Here we summarize MACE-MPA-0 calculations in MACE of the Poisson's ratio, longitudinal speed of sound, volume per atom and shear modulus for 12 crystals of four elements.

<table>
<tr><th>crystal</th><th>structure</th><th>Poisson's ratio</th><th>longitudinal speed of sound (km/s)</th><th>volume per atom (Å³)</th><th>shear modulus (GPa)</th></tr>
<tr><td>TiSiSn2O8</td><td>Cmm2</td><td>0.2643</td><td>7.86</td><td>10.8</td><td>112</td></tr>
<tr><td>Al6CoRh3Ru2</td><td>Pmmm</td><td>0.2415</td><td>6.91</td><td>13.2</td><td>124</td></tr>
<tr><td>Al6Co2RhRu3</td><td>P2/m</td><td>0.2388</td><td>6.89</td><td>13.0</td><td>119</td></tr>
<tr><td>Mn2NiSnO6</td><td>R3</td><td>0.3234</td><td>6.83</td><td>11.1</td><td>70</td></tr>
<tr><td>Cr4Fe3RuN2</td><td>I4/mmm</td><td>0.2555</td><td>6.78</td><td>10.5</td><td>120</td></tr>
<tr><td>TaNbV2O10</td><td>Pm</td><td>0.3126</td><td>6.17</td><td>13.6</td><td>49</td></tr>
<tr><td>VMnAsP</td><td>P3m1</td><td>0.2144</td><td>6.12</td><td>13.8</td><td>87</td></tr>
<tr><td>Ti2NiIrSi2</td><td>Pmn2_1</td><td>0.3026</td><td>6.02</td><td>14.1</td><td>81</td></tr>
<tr><td>Hf2NbNiSi4</td><td>Pm</td><td>0.3188</td><td>5.52</td><td>15.4</td><td>68</td></tr>
<tr><td>PdIr3SiGe</td><td>Pmma</td><td>0.3736</td><td>4.70</td><td>14.5</td><td>67</td></tr>
<tr><td>BaSrAu4O8</td><td>I-4</td><td>0.3119</td><td>3.84</td><td>15.4</td><td>36</td></tr>
<tr><td>TaCd2SbAs4</td><td>Pmm2</td><td>0.4310</td><td>3.18</td><td>28.7</td><td>7</td></tr>
</table>

The Poisson's ratio spans from 0.2144 for VMnAsP to 0.4310 for TaCd2SbAs4. Crystals with a higher Poisson's ratio mostly have a lower shear modulus, though the trend is not strict. The trend does not hold for Mn2NiSnO6 and BaSrAu4O8. With 0.3234 against 0.3119, Mn2NiSnO6 has the higher Poisson's ratio, and still its shear modulus, at 70 GPa, is higher than that of BaSrAu4O8, at 36 GPa. Crystals that contain ruthenium, 3 in this table, average 0.2453 in Poisson's ratio, while the others average 0.3170.